Table of minimum optical phonon frequency, density and maximum zone-centre phonon frequency without LO shift: crystals that contain tantalum

The minimum optical phonon frequency, density and maximum zone-centre phonon frequency without LO shift below were calculated for 9 crystals that contain tantalum with MACE-MPA-0+D3(BJ), using MACE 0.3.16.

\begin{tabular}{lrrrr}
\hline
crystal & structure & min. optical phonon at Γ (cm⁻¹) & density (g/cm³) & max. phonon at Γ, no LO shift (cm⁻¹) \\
\hline
Ca2TaBiO6 & Amm2 & -45 & 4.473 & 854 \\
TaSbO5 & I4mm & -158 & 4.836 & 967 \\
Li2MgTa2O7 & I4/mmm & -208 & 6.027 & 858 \\
YTaO4 & I-4m2 & 39 & 6.173 & 681 \\
KYTaInO6 & P4mm & -93 & 6.381 & 781 \\
BaLi2Ta2O7 & I4/mmm & 70 & 7.030 & 786 \\
YTaO4 & P2\_1/c & 53 & 7.337 & 846 \\
ScTaO4 & P-4m2 & -104 & 7.630 & 661 \\
ScTaPb2O6 & P4/mmm & -129 & 8.985 & 754 \\
\hline
\end{tabular}

A higher maximum zone-centre phonon frequency without LO shift tends to go with a lower density. Against this tendency, the maximum zone-centre phonon frequency without LO shift of YTaO4 (P2_1/c) exceeds that of YTaO4 (I-4m2) (846 cm⁻¹ against 681 cm⁻¹), while its density is higher: 7.337 g/cm³ against 6.173 g/cm³.

The maximum zone-centre phonon frequency without LO shift is highest for TaSbO5, at 967 cm⁻¹, and lowest for ScTaO4, at 661 cm⁻¹. Maximum zone-centre phonon frequency without LO shift barely separates Ca2TaBiO6 from YTaO4 (P2_1/c) (854 cm⁻¹, 846 cm⁻¹). Density does: 4.473 g/cm³ against 7.337 g/cm³.

A negative entry stands for an imaginary frequency. Such a mode means that the structure is not stable as given. Such calculations say nothing about whether every one of these crystals can be made, and some have been described only on paper.